**Calculated densities of states near the Fermi level for crystals that contain titanium**

This table collects calculated densities of states near the Fermi level for 11 crystals that contain titanium. The calculations used TPSS and were carried out in VASP 6.6.1. Before the present calculations, each structure was relaxed with r2SCAN. The column for mean atomic mass is derived from the formula of each crystal and involves no calculation.

\begin{tabular}{lrrr}
\hline
crystal & structure & mean atomic mass (u) & DOS within 0.2 eV of the Fermi level (states/eV per atom) \\
\hline
ZrTi2VN4 & P4/mmm & 36.74 & 0.51 \\
ZrTiC2 & Pmmn & 40.78 & 0.15 \\
Zr2Ti2C3N & R-3m & 41.03 & 0.24 \\
HfTi3C4 & C2/m & 46.27 & 0.15 \\
Ti2AlCu & P4/mmm & 46.57 & 1.00 \\
TiMoSi2 & Pmm2 & 50.00 & 0.46 \\
ZrHfTi2N4 & P4/mmm & 52.68 & 0.41 \\
Hf2Ti2CN3 & R3m & 63.34 & 0.36 \\
TiWMoSi3 & Amm2 & 68.65 & 0.16 \\
Hf3Ti3C4 & P3m1 & 72.71 & 0.39 \\
TiTaSiGe & Pmmm & 82.38 & 0.47 \\
\hline
\end{tabular}

Averaged over the 5 crystals that contain carbon, the density of states near the Fermi level is 0.26 states/eV per atom. For the rest of the table the mean is 0.50 states/eV per atom. The data give no clear connection between density of states near the Fermi level and mean atomic mass.